Distance to the site's neighbours and maximum gap near the Fermi level across fluorine-doped crystals that contain oxygen

This entry covers 17 fluorine-doped crystals that contain oxygen. Their distance to the site's neighbours and maximum gap near the Fermi level come from r2SCAN calculations run in VASP 6.6.1.

\begin{tabular}{lrrrr}
\hline
crystal & crystal structure & defect & mean distance to neighbours (Å) & max. gap near the Fermi level (eV) \\
\hline
TiSi2GeO8 & Immm & F-doped, cell of 36 atoms & 2.0292 & 2.080 \\
ZrO2 & P4\_2/nmc & F-doped, cell of 24 atoms & 2.1664 & 4.485 \\
Mg5ZnO6 & C2/m & F-doped, cell of 24 atoms & 2.2276 & 3.421 \\
NaO & P-62m & F-doped, cell of 36 atoms & 2.2744 & 2.142 \\
GeO2 & rutile & F-doped, cell of 24 atoms & 2.0737 & 1.750 \\
Na2PHO4 & P2\_1 & F-doped, cell of 32 atoms & 1.6658 & 5.065 \\
LiCrO2 & R-3m & F-doped, cell of 28 atoms & 2.1541 & 1.676 \\
K2O & antifluorite & F-doped, cell of 24 atoms & 2.9084 & 1.847 \\
BiSbO4 & Cmmm & F-doped, cell of 24 atoms & 1.9830 & 1.087 \\
Ge3SnO8 & Cmmm & F-doped, cell of 24 atoms & 2.1063 & 1.409 \\
KTaO3 & cubic perovskite & F-doped, cell of 35 atoms & 2.2078 & 2.683 \\
Mg3In2SiO8 & Cm & F-doped, cell of 28 atoms & 1.9167 & 2.035 \\
Zn2Sn3O8 & P6\_3mc & F-doped, cell of 26 atoms & 2.2354 & 1.654 \\
SiO2 & P1 & F-doped, cell of 24 atoms & 2.0661 & 2.783 \\
SbAsO4 & – & F-doped, sheet, cell of 24 atoms & 1.9119 & 2.110 \\
BaSr2Ti3O9 & P-3m1 & F-doped, cell of 30 atoms & 2.1813 & 2.363 \\
Ba2TiPbO6 & Fm-3m & F-doped, cell of 30 atoms & 2.2552 & 1.109 \\
\hline
\end{tabular}

The largest maximum gap near the Fermi level belongs to F-doped Na2PHO4, and the smallest to F-doped BiSbO4. No clear link between the maximum gap near the Fermi level and the distance to the site's neighbours shows up in these results.